# Data set on crystals that contain zirconium: elastic constant C11 and minimum direct gap

In the table, 6 crystals that contain zirconium are listed together with their elastic constant C11 and minimum direct gap, obtained from LDA calculations performed in VASP.

<table>
<tr><th>crystal</th><th>C11 (GPa)</th><th>minimum direct gap (eV)</th></tr>
<tr><td>ZrO2 (fluorite)</td><td>574</td><td>3.8</td></tr>
<tr><td>Ca2ZrPbO6 (P4/mmm)</td><td>254</td><td>2.6</td></tr>
<tr><td>PbZrO3 (cubic perovskite)</td><td>356</td><td>2.3</td></tr>
<tr><td>MgZrTlIr (F-43m)</td><td>160</td><td>1.1</td></tr>
<tr><td>BaSrZr2O6 (Fm-3m)</td><td>359</td><td>3.2</td></tr>
<tr><td>Ba3ZrHf2O9 (P4/mmm)</td><td>371</td><td>3.5</td></tr>
</table>

The elastic constants C11 roughly follow the minimum direct gaps, with the higher elastic constants C11 found mostly among the crystals of larger minimum direct gap. A counterexample is Ca2ZrPbO6, whose minimum direct gap (2.6 eV) is larger than that of PbZrO3 (2.3 eV) but whose elastic constant C11 (254 GPa) is lower than the value for PbZrO3 (356 GPa).